**Computed density of states near the Fermi level and work function for a set of films with (0001) faces that contain silicon**

For 6 films with (0001) faces that contain silicon, we report the density of states near the Fermi level and work function as obtained from calculations with revPBE, run in GPAW. Structural relaxation was done in a separate, earlier step with PBEsol, and the values here were computed on the resulting structures.

| crystal | crystal structure | film | DOS within 0.2 eV of the Fermi level (states/eV per atom) | work function (eV) |
|---|---|---|---|---|
| NbVSi4(0001) | – | 8 Å, Nb at the surface | 0.75 | 3.554 |
| TaVSi4(0001) | – | 8 Å, Ta at the surface | 0.70 | 3.725 |
| NbSi2(0001) | P6_422 | 13.1 Å | 0.65 | 3.898 |
| VSi2(0001) | – | 8 Å, V at the surface | 0.60 | 3.983 |
| VWSi4(0001) | – | 8 Å, W at the surface | 0.54 | 4.258 |
| NiSi2(0001) | CdI2 type | 21.2 Å | 0.43 | 5.283 |

The density of states near the Fermi level is highest for NbVSi4(0001), with 0.75 states/eV per atom, and lowest for NiSi2(0001), with 0.43 states/eV per atom. The work function and the density of states near the Fermi level put the crystals in exactly opposite orders throughout the table.